Collected below are 14 crystals that contain aluminium and their volume per atom, density and minimum optical phonon frequency, each value the result of an r2SCAN calculation in the unnamed plane-wave code.

```
crystal,structure,volume per atom (Å³),density (g/cm³),min. optical phonon at Γ (cm⁻¹)
Cs2AlAgCl6,Fm-3m,26.799,3.800,56.42
AlGa2In3N6,P31m,13.268,6.205,117.18
AlInB2P4,Amm2,16.860,3.537,64.89
TaAlCu2,P4/mmm,13.745,10.119,134.88
TiAl2Ru,F-43m,14.305,5.888,192.01
TiAlCu2,P4/mmm,13.665,6.135,147.60
AlGaInAs3,P3m1,24.643,4.900,47.81
SrAl4,I4/mmm,22.228,2.922,70.01
AlGa3P4,P3m1,20.341,3.674,67.87
AlGaIn2Sb4,P3m1,32.162,5.249,27.66
Al3GaO6,Cm,9.689,4.228,163.13
GaAlSb2,R3m,29.171,4.842,49.81
Al3InSb4,Pmm2,30.767,4.606,48.74
LaAlO3,cubic perovskite,10.861,6.540,156.61
```

Where the volume per atom is larger, the minimum optical phonon frequency is mostly lower. Not every pair fits. With a volume per atom of 14.305 Å³, TiAl2Ru is ahead of AlGa2In3N6 at 13.268 Å³, but its minimum optical phonon frequency of 192.01 cm⁻¹ is higher than the 117.18 cm⁻¹ of AlGa2In3N6. Looking at minimum optical phonon frequency alone, TiAl2Ru leads with 192.01 cm⁻¹, and AlGaIn2Sb4 trails with 27.66 cm⁻¹.

A word of caution: calculations like these do not show that each crystal can be made, and some have never existed outside of paper.